**Crystals that contain bismuth, with density, band gap, effective electron mass and mean nearest-neighbour distance**

Below are 9 crystals that contain bismuth, each with its density, band gap, effective electron mass and mean nearest-neighbour distance as calculated with r2SCAN in VASP 6.6.1.

```
crystal,structure,density (g/cm³),band gap (eV),electron mass (mₑ),mean nearest-neighbour distance (Å)
Y3BiCl12,Im-3m,2.516,4.268,0.519,2.6301
Al2GaBiAs2,I-4m2,5.207,0.705,0.054,2.5239
NaBiSO,I4_1md,6.086,0.612,0.372,2.4060
CsNb2BiO7,P4/mmm,6.185,1.992,0.569,2.1098
Ca2TaBiO6,Fm-3m,6.220,2.301,0.620,2.2023
SnPbBiSbCl2O4,Cm,6.905,2.043,0.391,2.4000
YBi2ClO4,P4/mmm,7.516,1.837,0.281,2.3921
Ti2Bi2O7,Fd-3m,7.530,3.063,1.042,2.0498
AgAu3Bi4O8,Imm2,9.574,1.489,0.374,2.0733
```

The effective electron mass ranges from 0.054 mₑ for Al2GaBiAs2 up to 1.042 mₑ for Ti2Bi2O7. Crystals with a larger effective electron mass mostly have a larger band gap too. Y3BiCl12 and Ca2TaBiO6 are one counterexample. The effective electron mass of Ca2TaBiO6 (0.620 mₑ) is larger than that of Y3BiCl12 (0.519 mₑ), but the band gap of Ca2TaBiO6 (2.301 eV) is smaller than that of Y3BiCl12 (4.268 eV).